Formation energy, Young's modulus and mean nearest-neighbour distance of crystals of space group Cm

This record gives calculated formation energy, Young's modulus and mean nearest-neighbour distance for 13 crystals of space group Cm. The calculations were run in SevenNet 0.13.0 with SevenNet-0.

| crystal | formation energy (eV/atom) | Young's modulus (GPa) | mean nearest-neighbour distance (Å) |
|---|---|---|---|
| TaWMo2P4 | -0.66 | 170.4 | 2.4527 |
| AlGa2As3 | -0.40 | 74.6 | 2.4815 |
| Mg2ZnCd3O6 | -1.63 | 79.8 | 2.0533 |
| Al3Ga3In2N8 | -0.65 | 214.4 | 1.9501 |
| Ga3InSb2As2 | -0.21 | 46.0 | 2.5724 |
| Au2HgSiTe3S | -0.17 | 10.4 | 2.4743 |
| Zr2HfNb2N5 | -1.46 | 240.8 | 2.2125 |
| CoNi2RuSi8 | -0.42 | 38.2 | 2.3209 |
| Hf2Ti3C2N3 | -1.48 | 336.5 | 2.1701 |
| Zn4TeSe3 | -0.65 | 50.0 | 2.5141 |
| CoNi2IrSi8 | -0.43 | 33.9 | 2.3208 |
| Si3Sn6Pb | 0.18 | 36.3 | 2.6154 |
| Ga5Sb2AsP2 | -0.26 | 57.9 | 2.4583 |

A higher formation energy mostly went together with a lower Young's modulus. Ga3InSb2As2 and CoNi2IrSi8 went against this trend. Ga3InSb2As2 had the higher formation energy of the two (-0.21 eV/atom against -0.43 eV/atom), yet its Young's modulus was higher: 46.0 GPa against 33.9 GPa. Averaged over the 3 crystals that contain nitrogen, the Young's modulus was 263.9 GPa. For the rest it was 59.8 GPa. Hf2Ti3C2N3 came out with the highest Young's modulus, 336.5 GPa. At the other end, Au2HgSiTe3S gave 10.4 GPa.